The following table reports calculated values of the density, formation energy and mean nearest-neighbour distance for 11 crystals of space group R-3m, obtained at the PET-MAD-S 1.6+D3(BJ) level in UPET 0.3.1. The mean atomic mass requires no calculation, since it is fixed by the formula of each crystal.

```
crystal    density (g/cm³)  mean atomic mass (u)  formation energy (eV/atom)  mean nearest-neighbour distance (Å)
KLaCl4                 3.0                    53                      -2.680                               2.8992
NaScS2                 2.8                    33                      -2.135                               2.6471
BaCdCl2F2              4.1                    60                      -2.449                               2.4729
BaCaF4                 4.3                    42                      -4.222                               2.4069
BaHgCl2F2              4.9                    74                      -2.195                               2.3954
GaS                    4.0                    51                      -0.846                               2.3275
BaZnCl2F2              3.7                    52                      -2.359                               2.2960
GaAlN2                 6.0                    31                      -0.911                               2.0400
V3Al3N8                4.3                    25                      -1.039                               1.8596
Li2TiWF12              3.2                    30                      -3.201                               1.8201
B6As                   3.6                    20                      -0.210                               1.7756
```

In most of these crystals a larger mean nearest-neighbour distance is matched by a higher mean atomic mass, although this holds as a tendency rather than a rule. One pair that goes against it is NaScS2 and BaHgCl2F2. Although NaScS2 has the larger mean nearest-neighbour distance, 2.6471 Å compared with 2.3954 Å, its mean atomic mass of 33 u is lower than the 74 u of BaHgCl2F2. Another case runs against the tendency. Although the mean nearest-neighbour distance of BaCaF4 (2.4069 Å) is larger than that of BaZnCl2F2 (2.2960 Å), its mean atomic mass, at 42 u, is lower than the 52 u found for BaZnCl2F2.